The table lists the lattice parameter b, density and band gap of 7 crystals of space group Pc, which we calculate with PBE in CP2K.

```
crystal     b (Å)  density (g/cm³)  band gap (eV)
CsRbCl8      7.59            2.361            2.4
AlGaIn2N4    6.79            5.862            0.8
HfSnS4       6.38            5.642            0.2
YTaSiGe      5.39            8.277            0.0
Nb2AsP       4.84            7.111            0.0
ZrNbO4       5.23            6.152            0.0
Ta2Nb4C3N3   6.01           10.039            0.0
```

The largest value of the density belongs to Ta2Nb4C3N3 (10.039 g/cm³) and the smallest to CsRbCl8 (2.361 g/cm³). Sorting by density, we find that the band gap mostly falls as the density rises.

AlGaIn2N4 departs from this tendency. Its density is higher than that of HfSnS4 (5.862 g/cm³ against 5.642 g/cm³), but its band gap is larger (0.8 eV against 0.2 eV). Grouping the 3 crystals that contain niobium gives a mean density of 7.767 g/cm³. Outside this group the mean is 5.535 g/cm³.